Point defects in crystals that contain germanium: calculated distance to the site's neighbours and maximum gap near the Fermi level

Below are 10 point defects in crystals that contain germanium. Their distance to the site's neighbours and maximum gap near the Fermi level come from PBEsol calculations carried out in the unnamed plane-wave code.

\begin{tabular}{lrrrr}
\hline
crystal & crystal structure & defect & mean distance to neighbours (Å) & max. gap near the Fermi level (eV) \\
\hline
SiGe & R3m & 6.25\% P, +0.5\% biaxial strain in the (0001) plane & 2.363 & 0.29 \\
Sc2GeTe2Se2 & Imm2 & Li-doped, cell of 35 atoms & 2.830 & 0.31 \\
Si9Ge5 & R3m & P-doped, cell of 42 atoms & 2.381 & 0.43 \\
MgCoGeO4 & Imma & Ga-doped, cell of 28 atoms & 2.003 & 0.59 \\
Ca3GeS & Pnma & 12.5\% N & 2.450 & 0.63 \\
Ca4GeN4 & P2\_1/c & Pb-doped, cell of 36 atoms & 2.172 & 1.25 \\
MgGeP2 & I-42d & Si-doped, cell of 40 atoms & 2.251 & 1.29 \\
SiGe5N8 & Pm & Sb-doped, cell of 28 atoms & 2.049 & 1.31 \\
SiGeO4 & C2 & Bi-doped, cell of 36 atoms & 2.108 & 2.84 \\
Si3GeO8 & P2/m & Ga-doped, cell of 48 atoms & 1.925 & 3.74 \\
\hline
\end{tabular}

The largest distance to the site's neighbours belongs to Li-doped Sc2GeTe2Se2, at 2.830 Å. The smallest belongs to Ga-doped Si3GeO8, at 1.925 Å. The distance to the site's neighbours and the maximum gap near the Fermi level tend to move in opposite directions: a larger distance to the site's neighbours usually means a smaller maximum gap near the Fermi level.

The tendency does not hold for Si-doped MgGeP2 and Ga-doped MgCoGeO4. Although Si-doped MgGeP2 has the larger distance to the site's neighbours, 2.251 Å compared with 2.003 Å, its maximum gap near the Fermi level of 1.29 eV is larger than the 0.59 eV of Ga-doped MgCoGeO4. Averaged over the 3 crystals that contain oxygen, the distance to the site's neighbours is 2.012 Å. For the remaining crystals the mean is 2.357 Å.